We calculated the mean nearest-neighbour distance and density of states near the Fermi level of 16 crystals that contain tellurium with r2SCAN as implemented in the unnamed plane-wave code, and the values are collected in the table. The mean atomic mass was not calculated but followed directly from the formula of each crystal.

| crystal | structure | mean nearest-neighbour distance (Å) | mean atomic mass (u) | DOS within 0.2 eV of the Fermi level (states/eV per atom) |
|---|---|---|---|---|
| Ga2TeS | R-3m | 2.735 | 74.78 | 0.424 |
| NaSc2AgTe2Se2 | P4/mmm | 2.856 | 79.24 | 0.221 |
| Ru2AsTe | Pmm2 | 2.521 | 101.17 | 0.433 |
| BiSbTe2O2 | Cmmm | 2.446 | 102.99 | 0.327 |
| InCuTe2 | R3m | 2.644 | 108.39 | 0.094 |
| ZrTe | WC type | 2.927 | 109.41 | 0.142 |
| GaGeSbTe4 | I-4m2 | 2.916 | 110.64 | 0.434 |
| GaInTe3 | R32 | 2.855 | 113.47 | 0.138 |
| Ag4Te3 | R-3m | 2.889 | 116.33 | 0.589 |
| PtGeTeSe | P4/mmm | 2.761 | 118.57 | 0.352 |
| Zn2Pb2Te3Se | Pmmm | 2.986 | 125.87 | 0.246 |
| ZnPb2TeSe2 | Immm | 2.908 | 127.55 | 0.057 |
| LaTe | NiAs type | 3.278 | 133.25 | 0.697 |
| TaWTe8 | P422 | 2.846 | 138.56 | 0.303 |
| CdAu2SnTe4 | I-42m | 2.759 | 141.93 | 0.065 |
| HfTe | NiAs type | 2.903 | 153.05 | 0.317 |

The highest density of states near the Fermi level in the set belonged to LaTe, at 0.697 states/eV per atom, while ZnPb2TeSe2 had the lowest density of states near the Fermi level, at 0.057 states/eV per atom. Within this table, the mean atomic mass could not be predicted from the density of states near the Fermi level.